This table gives distance to the site's neighbours and change in volume per atom for 9 point defects in crystals that contain carbon. The values are not measured. They were calculated with SevenNet-0, using SevenNet.

```
crystal	crystal structure	defect	mean distance to neighbours (Å)	change in volume (%)
Si4GeC3	P-43m	16.7% N	1.91	-0.640
NiCO3	R-3c	Co-doped, cell of 40 atoms	2.11	0.324
WSiC2	P3m1	Bi-doped, cell of 32 atoms	2.25	4.807
TiTaCN	R3m	25% O	2.29	1.067
TaNb3CN3	Pmm2	8.33% O	2.30	0.132
Nb4C3	R-3m	O-doped, cell of 28 atoms	2.37	0.448
HfSiC2	P3m1	16.7% P	2.44	7.634
Re2C	P6_3/mmc	25% Ag	2.53	7.595
V2AlC	P6_3/mmc	25% Cl	2.74	7.470
```

V2AlC with 25% Cl has the largest distance to the site's neighbours, 2.74 Å. Si4GeC3 with 16.7% N has the smallest, 1.91 Å. As a rule of thumb for this table, the larger the change in volume per atom, the larger the distance to the site's neighbours. Not every pair of crystals follows it. The tendency does not hold for Bi-doped WSiC2 and TaNb3CN3 with 8.33% O. For Bi-doped WSiC2, the change in volume per atom is 4.807 % and the distance to the site's neighbours is 2.25 Å. For TaNb3CN3 with 8.33% O, they are 0.132 % and 2.30 Å. So Bi-doped WSiC2 has the larger change in volume per atom but the smaller distance to the site's neighbours.